**Values of mean nearest-neighbour distance, maximum zone-centre phonon frequency without LO shift and Fermi velocity for crystals of two elements**

Calculations with SG4, performed in VASP 6.6.1, provide the mean nearest-neighbour distance, maximum zone-centre phonon frequency without LO shift and Fermi velocity of the 6 crystals of two elements shown below.

| crystal | structure | mean nearest-neighbour distance (Å) | max. phonon at Γ, no LO shift (cm⁻¹) | mean Fermi velocity (×10⁵ m/s) |
|---|---|---|---|---|
| AuSn | NiAs type | 2.807 | 166 | 11.35 |
| AlSb | Cmcm | 2.802 | 249 | 8.98 |
| PdSn | NiAs type | 2.721 | 223 | 8.20 |
| RhSn | NiAs type | 2.662 | 211 | 7.78 |
| NiSn | NiAs type | 2.549 | 264 | 6.93 |
| AlP | P6_3/mmc | 2.341 | 460 | 4.41 |

- Of the crystals listed, AlP has the highest maximum zone-centre phonon frequency without LO shift, at 460 cm⁻¹, and AuSn has the lowest, at 166 cm⁻¹.
- As a rule, though with some exceptions, the mean nearest-neighbour distance is smaller for crystals whose maximum zone-centre phonon frequency without LO shift is higher.
- Against this tendency, the mean nearest-neighbour distance of AlSb is larger than that of RhSn, 2.802 Å as opposed to 2.662 Å, even though AlSb has the higher maximum zone-centre phonon frequency without LO shift of the two (249 cm⁻¹ as opposed to 211 cm⁻¹).